This table gives lattice parameter b, volume per atom and band gap for 6 crystals of space group Cmc2_1 that contain phosphorus. The values are not measured. They were calculated with PBE, using the unnamed code.

```
crystal   b (Å)  volume per atom (Å³)  band gap (eV)
AlB2P3     5.95                  14.4          1.112
Ga3PN2     5.93                  14.3          1.607
Al3As2P    6.91                  22.6          1.819
B3P2N      5.18                   9.6          1.695
B3PN2      4.81                   7.7          3.064
In3SbAsP   5.83                  25.6          0.000
```

When the crystals are compared by volume per atom, those with a larger volume per atom mostly have a smaller band gap. Compare Al3As2P and Ga3PN2. Al3As2P has the larger volume per atom, 22.6 Å³ against 14.3 Å³. Its band gap, however, is larger: 1.819 eV against 1.607 eV. For the 3 crystals that contain nitrogen, the mean volume per atom is 10.5 Å³, compared with 20.9 Å³ for the others.